We compute the densities of states near the Fermi level of 7 crystals of space group P3m1 that contain carbon with mBEEF, using VASP 6.6.1, and collect the results in the table below. A preceding relaxation with r2SCAN provides the crystal structures used here. We obtain the mean atomic mass from the chemical formula, not from the calculations.

```
crystal,mean atomic mass (u),DOS within 0.2 eV of the Fermi level (states/eV per atom)
Si2Ge3C,47.7,0.069
TiTaNb2C2,73.1,0.629
Ge3Sn2C,77.9,0.084
TaNb2MoC2,81.1,0.353
HfTaNb2C2,94.9,0.601
TaNb2WC2,95.8,0.343
Ge3Pb2C,107.4,0.188
```

The highest density of states near the Fermi level belongs to TiTaNb2C2 (0.629 states/eV per atom) and the lowest density of states near the Fermi level to Si2Ge3C (0.069 states/eV per atom). We find no clear trend linking the density of states near the Fermi level to the mean atomic mass across these crystals.